Density, elastic constant C12 and Debye temperature of crystals that contain phosphorus

The table lists density, elastic constant C12 and Debye temperature for 10 crystals that contain phosphorus, calculated with PET-MAD-S 1.6 in UPET.

```json
[
  {"crystal": "In4SbAs2P (P3m1)", "density (g/cm³)": 5.41, "C12 (GPa)": 40.0, "elastic Debye temperature (K)": 232},
  {"crystal": "Na2Mg2SbP (P4mm)", "density (g/cm³)": 2.83, "C12 (GPa)": 2.4, "elastic Debye temperature (K)": 251},
  {"crystal": "In2AsP (P3m1)", "density (g/cm³)": 5.15, "C12 (GPa)": 45.6, "elastic Debye temperature (K)": 257},
  {"crystal": "Ni3Sn2P2 (R-3m)", "density (g/cm³)": 7.25, "C12 (GPa)": 78.0, "elastic Debye temperature (K)": 296},
  {"crystal": "AlGaSbP (P3m1)", "density (g/cm³)": 4.18, "C12 (GPa)": 38.7, "elastic Debye temperature (K)": 322},
  {"crystal": "Mg2GeSnP4 (I-4)", "density (g/cm³)": 3.19, "C12 (GPa)": 47.8, "elastic Debye temperature (K)": 351},
  {"crystal": "Al2In4PN5 (P3m1)", "density (g/cm³)": 5.65, "C12 (GPa)": 96.0, "elastic Debye temperature (K)": 420},
  {"crystal": "NaMgP (P4/nmm)", "density (g/cm³)": 2.04, "C12 (GPa)": 5.2, "elastic Debye temperature (K)": 505},
  {"crystal": "Al3B2As3P2 (R3m)", "density (g/cm³)": 3.55, "C12 (GPa)": 45.6, "elastic Debye temperature (K)": 517},
  {"crystal": "B3SbAsP (P3m1)", "density (g/cm³)": 5.00, "C12 (GPa)": 63.5, "elastic Debye temperature (K)": 631}
]
```

Density is highest for Ni3Sn2P2 (7.25 g/cm³) and lowest for NaMgP (2.04 g/cm³). A higher elastic constant C12 generally goes with a higher density here, though not in every case.

Compare Mg2GeSnP4 and In4SbAs2P. Mg2GeSnP4 has a higher elastic constant C12 (47.8 GPa vs 40.0 GPa), but its density is lower: 3.19 g/cm³ vs 5.41 g/cm³. Mean density: 2.69 g/cm³ for the 3 crystals that contain magnesium, 5.17 g/cm³ for the others.